Table of electron affinity, ionisation energy and band gap for sheets that contain tellurium

The table lists 7 sheets that contain tellurium with their electron affinity, ionisation energy and band gap. All values were calculated with HSE06@PBE in GPAW. A prior relaxation with r2SCAN+rVV10 provided the crystal structures.

| crystal | form | electron affinity (eV) | ionisation energy (eV) | band gap (eV) |
|---|---|---|---|---|
| WTe2 | 2 layers | 3.3 | 4.700 | 1.4 |
| GeBiSbTe4 | 2 layers | 4.0 | 4.867 | 0.9 |
| MoTe2 | turned 180°, Te over Mo | 3.5 | 4.901 | 1.4 |
| BiSb5Te6Se3 | 2 layers | 4.3 | 5.028 | 0.8 |
| GeSnBi4Te8 | 2 layers | 4.1 | 5.067 | 1.0 |
| MoTe4Br | 2 layers | 3.8 | 5.154 | 1.4 |
| PbPTe3 | single layer | 3.8 | 5.376 | 1.6 |

Crystals with a larger electron affinity tend to have a smaller band gap. The rule is not strict. Compare PbPTe3 and WTe2. The electron affinity of PbPTe3 is larger, at 3.8 eV against 3.3 eV. Yet its band gap is larger: 1.6 eV against 1.4 eV. The electron affinity reaches its maximum for BiSb5Te6Se3 and its minimum for WTe2. The two values are 4.3 eV and 3.3 eV.